The basal-plane lattice thermal conductivity at 300 K and maximum zone-centre phonon frequency without LO shift reported here for 7 crystals of two elements are calculated values. They were obtained with GPAW, using PBEsol.

<table>
<tr><th>crystal</th><th>structure</th><th>basal-plane lattice thermal conductivity at 300 K (W/(m K))</th><th>max. phonon at Γ, no LO shift (cm⁻¹)</th></tr>
<tr><td>CdAs2</td><td>I4_122</td><td>2</td><td>254</td></tr>
<tr><td>SiGe2</td><td>I4_1/amd</td><td>55</td><td>400</td></tr>
<tr><td>SiGe</td><td>P-6m2</td><td>75</td><td>463</td></tr>
<tr><td>BeTe</td><td>wurtzite</td><td>70</td><td>511</td></tr>
<tr><td>ZrO2</td><td>P4_2/nmc</td><td>6</td><td>642</td></tr>
<tr><td>Si7C</td><td>I-42m</td><td>80</td><td>696</td></tr>
<tr><td>GeC</td><td>R-3m</td><td>153</td><td>960</td></tr>
</table>

- Where the maximum zone-centre phonon frequency without LO shift is higher, the basal-plane lattice thermal conductivity at 300 K is mostly higher too.
- This trend is not followed by ZrO2 and SiGe. For ZrO2, the maximum zone-centre phonon frequency without LO shift is 642 cm⁻¹ and the basal-plane lattice thermal conductivity at 300 K is 6 W/(m K), while for SiGe they are 463 cm⁻¹ and 75 W/(m K). Thus the maximum zone-centre phonon frequency without LO shift of ZrO2 is higher, but its basal-plane lattice thermal conductivity at 300 K is lower.
- The mean basal-plane lattice thermal conductivity at 300 K amounts to 94 W/(m K) for the 3 crystals that contain germanium and to 40 W/(m K) for all other crystals in the table.